### Crystals of space group R-3m: mean nearest-neighbour distance and effective electron mass

This brief covers 14 crystals of space group R-3m. Their mean nearest-neighbour distance and effective electron mass, as listed in the table, were calculated with PBE in VASP 6.6.1.

| crystal | mean nearest-neighbour distance (Å) | electron mass (mₑ) |
|---|---|---|
| Li7AuO4 | 1.83 | 1.60 |
| SiGe5N8 | 1.93 | 0.32 |
| Nb3Al3N8 | 1.99 | 0.41 |
| Al2Ga5N7 | 2.10 | 0.28 |
| YAl4N5 | 2.11 | 0.49 |
| Sc3Al2N5 | 2.16 | 0.34 |
| ScAgF4 | 2.18 | 0.65 |
| AlIn4N5 | 2.28 | 0.09 |
| Mn2SO | 2.33 | 0.34 |
| LiSbO2 | 2.34 | 0.38 |
| KAsO2 | 2.36 | 0.38 |
| Y6ScInN8 | 2.41 | 0.29 |
| K3Cu3As2 | 2.79 | 0.42 |
| NaYbTe2 | 3.11 | 0.45 |

The effective electron mass and the mean nearest-neighbour distance of these crystals do not appear to be related in any systematic way. The largest effective electron mass in the table belongs to Li7AuO4 (1.60 mₑ). The smallest belongs to AlIn4N5 (0.09 mₑ).